The table below lists lattice thermal conductivity at 300 K and formation energy for 7 crystals of space group P-43m. All values were calculated with PET-OMat-S in UPET.

```
crystal,lattice thermal conductivity at 300 K (W/(m K)),formation energy (eV/atom)
Mg3ZnTe4,10.03,-0.7686
Al3BP4,69.38,-0.4228
AlIn3P4,32.55,-0.3246
ZnHg3S4,1.03,-0.2858
Al4Sb3P,30.28,-0.2239
Al3InSb4,16.12,-0.1286
Si3Ge5,58.85,0.0220
```

- Formation energy and lattice thermal conductivity at 300 K don't seem to be related here in any clear way.
- Al3BP4 comes out with the highest lattice thermal conductivity at 300 K, 69.38 W/(m K). At the other end is ZnHg3S4, with 1.03 W/(m K).
- The 3 crystals that contain phosphorus have a mean lattice thermal conductivity at 300 K of 44.07 W/(m K). The others average 21.51 W/(m K).